Table of density of states near the Fermi level, mean nearest-neighbour distance and formation energy for crystals that contain tantalum

Values of density of states near the Fermi level, mean nearest-neighbour distance and formation energy for 7 crystals that contain tantalum follow. They were calculated with PBEsol in GPAW. The formula alone gives the mean atomic mass. It is not a calculated result.

```
crystal	structure	DOS within 0.2 eV of the Fermi level (states/eV per atom)	mean atomic mass (u)	mean nearest-neighbour distance (Å)	formation energy (eV/atom)
TaCu6W	P-6m2	0.762	93	2.5710	0.2874
TaO2	I4_1/amd	0.225	71	2.0071	-2.6330
TaNbMoSi6	P2	0.324	60	2.5497	-0.5912
ZrTaNb2N4	P3m1	0.205	64	2.1920	-1.4630
Ta3WSi2Ge2	Pm	0.441	116	2.5973	-0.1984
TiTaNb2N4	P4/mmm	0.447	59	2.1338	-1.3436
YTaSi2	Pmc2_1	0.269	82	2.5728	-0.6115
```

Ta3WSi2Ge2 has the largest mean nearest-neighbour distance (2.5973 Å), TaO2 the smallest mean nearest-neighbour distance (2.0071 Å). Mean nearest-neighbour distance and formation energy tend to rise together. The trend does not hold for ZrTaNb2N4 and TiTaNb2N4. ZrTaNb2N4 has the larger mean nearest-neighbour distance, 2.1920 Å against 2.1338 Å, but its formation energy is lower, -1.4630 eV/atom against -1.3436 eV/atom.